# Calculated net spin moments per atom of crystals of space group R-3m

The data set covers 12 crystals of space group R-3m. Their net spin moments per atom are computed values, from PBEsol calculations run in GPAW. The crystal structures had been relaxed beforehand with PBE, not with the method used for these calculations. The column giving mean atomic mass is obtained from each formula and is not an outcome of the calculations.

```
crystal     net moment per atom (μB)  mean atomic mass (u)
Fe5Pd3Pt2                       1.72                 98.86
Mn2GaAg4Sn                      1.03                 91.22
GaFe3Bi                         1.26                 89.25
In2Co3                          0.75                 81.29
CrPtO2                          0.74                 69.77
Mn2TeS                          2.08                 67.38
Fe4Co                           2.35                 56.46
Mn2PBr                          0.00                 55.19
Fe3Ru3S8                        0.35                 51.94
AlCo                            0.34                 42.96
Mn2SO                           0.00                 39.48
NiO                             0.00                 37.35
```

The 3 crystals that contain oxygen have a mean net spin moment per atom of 0.25 μB. For the remaining entries the mean is 1.10 μB. Crystals with a larger net spin moment per atom generally also have a higher mean atomic mass, although the pattern is not without exceptions. Fe4Co and Mn2GaAg4Sn go against this tendency. The net spin moment per atom of Fe4Co is larger (2.35 μB compared with 1.03 μB), but its mean atomic mass, at 56.46 u, is lower than the 91.22 u of Mn2GaAg4Sn.